Using LAK in VASP, we calculated the Fermi velocity, net spin moment per atom and density of states near the Fermi level of 12 crystals of two elements, and the results are listed below. Unlike the other columns, the mean atomic mass comes straight from the formula rather than from the calculations.

| crystal | structure | mean atomic mass (u) | mean Fermi velocity (×10⁵ m/s) | net moment per atom (μB) | DOS within 0.2 eV of the Fermi level (states/eV per atom) |
|---|---|---|---|---|---|
| Fe3Si | Cu3Au type | 49 | 6.03 | 2.0 | 0.331 |
| CrTe | NiAs type | 90 | 3.95 | 2.0 | 0.392 |
| AlNi3 | Cu3Au type | 51 | 3.46 | 0.3 | 0.441 |
| GaNi3 | Cu3Au type | 61 | 3.19 | 0.3 | 0.464 |
| FePt3 | Cu3Au type | 160 | 5.27 | 1.3 | 0.508 |
| FePd3 | Cu3Au type | 94 | 4.23 | 1.1 | 0.517 |
| Mn3Pt | Cu3Au type | 90 | 3.35 | 3.1 | 0.697 |
| Ni3Pt | P2/m | 93 | 3.85 | 0.7 | 0.816 |
| SmO | rock salt | 83 | 1.36 | 3.0 | 0.945 |
| Mn3Si | Cu3Au type | 48 | 3.40 | 2.7 | 1.014 |
| Ni3Pt | Cu3Au type | 93 | 2.85 | 0.8 | 1.129 |
| Ni2H | R-3m | 39 | 2.34 | 0.4 | 1.188 |

Splitting the table, the 5 entries that contain nickel come out at a mean net spin moment per atom of 0.5 μB, compared with 2.2 μB for the remainder. No clear pattern connects net spin moment per atom with mean atomic mass across the table.